### Table of work function and density of states near the Fermi level for films with (010) faces that contain carbon

The table below lists the work function and density of states near the Fermi level of 11 films with (010) faces that contain carbon, calculated with PBEsol in CP2K. All structures were relaxed with r2SCAN before these calculations were carried out.

```
crystal         crystal structure    film  work function (eV)  DOS within 0.2 eV of the Fermi level (states/eV per atom)
Hf4CN3(010)                  C2/m   6.4 Å               3.464                                                      0.474
Ta2NbCN2(010)                Amm2   4.6 Å               4.570                                                      0.972
ZrNb2CN2(010)                Immm   4.5 Å               3.046                                                      0.443
Ta5NbC3N3(010)               Amm2   4.5 Å               4.632                                                      0.972
Ti2WMoC4(010)                C2/m   6.1 Å               4.292                                                      0.483
HfTa2NbC4(010)               C2/m   6.3 Å               4.181                                                      0.437
Ta2MoCN2(010)                Amm2   9.1 Å               4.563                                                      0.595
Hf4NbC3N2(010)               Imm2   9.0 Å               3.284                                                      0.235
TiNbCN(010)                  C2/m   4.6 Å               3.955                                                      0.460
TaNbC2(010)                  C2/m   7.9 Å               4.071                                                      0.484
HfTiC(010)                   Cmmm  11.5 Å               3.524                                                      0.687
```

Of all entries, Ta5NbC3N3(010) has the largest work function, at 4.632 eV, while ZrNb2CN2(010) has the smallest work function, at 3.046 eV. Where a crystal has a larger work function than another, its density of states near the Fermi level is in most cases higher as well. An exception is found for Ti2WMoC4(010) and HfTiC(010): Ti2WMoC4(010) has the larger work function of the two (4.292 eV against 3.524 eV), yet its density of states near the Fermi level is lower (0.483 states/eV per atom against 0.687 states/eV per atom). A mean work function of 4.403 eV is obtained for the 5 crystals that contain tantalum, compared with 3.594 eV for the others.